Computed density and mean nearest-neighbour distance of selected crystals of space group Pnma

In the table, calculated values of the density and mean nearest-neighbour distance are given for 15 crystals of space group Pnma. The calculations were performed with SevenNet at the SevenNet-0 level. Unlike the other quantities, the mean atomic mass follows from the composition alone and was not obtained from the calculations.

```
crystal  density (g/cm³)  mean atomic mass (u)  mean nearest-neighbour distance (Å)
BiAsSe              7.49                120.96                               2.7605
ZrRuP               7.98                 74.42                               2.5310
HfO2               11.51                 70.16                               2.1352
Cs2PO3F             3.89                 51.97                               2.0115
LaGaO3              6.96                 51.33                               2.0935
La2TiO5             5.35                 50.71                               2.0847
Nb2P5               5.03                 48.67                               2.4142
Co2Si               7.57                 48.65                               2.3125
SrZnO2              5.38                 46.25                               2.1434
LiHgPO4             5.68                 43.21                               1.7461
Ca3AsN              3.19                 41.83                               2.5423
CaZrO3              4.47                 35.86                               2.1675
GaHO2               5.01                 25.68                               1.4062
LiZnPO4             3.77                 23.90                               1.7092
MgSiO3              3.98                 20.08                               1.8543
```

A tendency is observed for the density to be higher where the mean atomic mass is higher. Cs2PO3F goes against this: its mean atomic mass is higher than that of LiHgPO4 (51.97 u against 43.21 u), yet its density is lower (3.89 g/cm³ against 5.68 g/cm³). Heavier atoms and a lower density are both found for Cs2PO3F relative to LiHgPO4. The explanation lies in the room the atoms take up: a volume per atom of 22.20 Å³ is obtained for Cs2PO3F, compared with 12.63 Å³ for LiHgPO4. With density given by mean atomic mass over volume per atom, the volume difference determines the order. Among the crystals listed, the density is highest for HfO2, at 11.51 g/cm³, and lowest for Ca3AsN, at 3.19 g/cm³. Such calculations leave open whether all of these crystals can be produced, and some of them exist only on paper.